The density of states near the Fermi level and change in volume per atom reported here for 13 nickel-doped crystals are calculated values. They were obtained with VASP 6.6.1, using PBE.

| crystal | crystal structure | defect | DOS within 0.4 eV of the Fermi level (states/eV per atom) | change in volume (%) |
|---|---|---|---|---|
| Be2Cu | cubic Laves | Ni-doped, cell of 24 atoms | 0.2 | -0.877 |
| CuBiTeO | P4/nmm | Ni-doped, cell of 32 atoms | 0.2 | -0.218 |
| Be2B | antifluorite | Ni-doped, cell of 48 atoms | 0.2 | 0.923 |
| PdPtSi2 | Pmn2_1 | Ni-doped, cell of 32 atoms | 0.3 | -1.069 |
| Li2FeCoP2 | P-4m2 | Ni-doped, cell of 24 atoms | 0.3 | -3.031 |
| Zr2HfCrN4 | R3m | Ni-doped, cell of 32 atoms | 0.3 | 1.439 |
| Al2Si | I4/mmm | Ni-doped, cell of 27 atoms | 0.4 | -0.103 |
| Al3Rh | P4/mmm | Ni-doped, cell of 32 atoms | 0.4 | -0.816 |
| TiAlGa | I-4m2 | Ni-doped, cell of 24 atoms | 0.5 | -1.619 |
| PdPb2 | I4/mcm | Ni-doped, cell of 24 atoms | 0.5 | -0.969 |
| SrCo2As2 | I4/mmm | Ni-doped, cell of 25 atoms | 0.7 | 0.202 |
| Mo | bcc | Ni-doped, cell of 32 atoms | 0.7 | -0.796 |
| LiCrRu2 | Heusler | Ni-doped, cell of 32 atoms | 0.8 | -0.554 |

The change in volume per atom does not follow the density of states near the Fermi level in any clear way for these crystals. The largest change in volume per atom in the table is found for Ni-doped Zr2HfCrN4, at 1.439 %, and the smallest for Ni-doped Li2FeCoP2, at -3.031 %.